Mean nearest-neighbour distance, density and Fermi velocity across crystals of two elements

The numbers below are calculated, not measured: mean nearest-neighbour distance, density and Fermi velocity for 8 crystals of two elements, obtained with PBE+D3(BJ) in VASP.

```
crystal     structure  mean nearest-neighbour distance (Å)  density (g/cm³)  mean Fermi velocity (×10⁵ m/s)
CuSe         wurtzite                                2.340            5.958                            4.90
AuSe3          P4/mmm                                2.587            8.376                           11.20
BeTe        rock salt                                2.638            6.180                            7.02
Ca2As    antifluorite                                2.991            3.126                            4.93
BaAu2          P6/mmm                                3.018           10.763                            7.12
BiI          P6_3/mmc                                3.172            6.064                            4.66
LaTe        rock salt                                3.199            6.756                            6.24
CsI3           I4/mmm                                3.534            5.040                            3.33
```

- Density and Fermi velocity broadly move in the same direction in this set: a higher density tends to come with a higher Fermi velocity.
- Compare BiI with Ca2As. Although BiI has the higher density, 6.064 g/cm³ against 3.126 g/cm³, its Fermi velocity of 4.66 ×10⁵ m/s is lower than that of Ca2As, 4.93 ×10⁵ m/s.
- If you sort by Fermi velocity, AuSe3 comes out on top with 11.20 ×10⁵ m/s and CsI3 at the bottom with 3.33 ×10⁵ m/s.